## Results for films with (110) faces: work function, density of states near the Fermi level and mean nearest-neighbour distance

Listed here are the work function, density of states near the Fermi level and mean nearest-neighbour distance of 8 films with (110) faces. Each value was computed with r2SCAN in the unnamed plane-wave code.

\begin{tabular}{lrrrrr}
\hline
crystal & crystal structure & film & work function (eV) & DOS within 0.2 eV of the Fermi level (states/eV per atom) & mean nearest-neighbour distance (Å) \\
\hline
AlGa2BN4(110) & – & 8 Å, B at the surface & 5.13 & 0.1 & 1.86 \\
AlNiCu(110) & – & 12 Å, Al at the surface & 4.85 & 0.4 & 2.43 \\
LiNi2Sn(110) & Heusler & 10.6 Å & 4.13 & 0.6 & 2.50 \\
Zn2Cu2AgAuPt2(110) & – & 9 Å, Au at the surface & 4.99 & 0.4 & 2.60 \\
Sc2Ta2GaAs(110) & F222 & 11.4 Å & 3.61 & 0.5 & 2.71 \\
Hf2CuPt(110) & P4/mmm & 7.0 Å & 4.02 & 0.9 & 2.76 \\
InAs(110) & rock salt & 16.0 Å & 4.74 & 0.5 & 2.77 \\
Nb2Au3(110) & I4/mmm & 6.1 Å & 4.46 & 0.8 & 2.81 \\
\hline
\end{tabular}

In general, the higher the density of states near the Fermi level, the smaller the work function. This does not hold for Nb2Au3(110) and Sc2Ta2GaAs(110). Nb2Au3(110) has the higher density of states near the Fermi level of the two, 0.8 states/eV per atom against 0.5 states/eV per atom. Its work function of 4.46 eV is larger than the 3.61 eV of Sc2Ta2GaAs(110). Of these crystals, Hf2CuPt(110) has the highest density of states near the Fermi level, at 0.9 states/eV per atom. AlGa2BN4(110) has the lowest density of states near the Fermi level, at 0.1 states/eV per atom.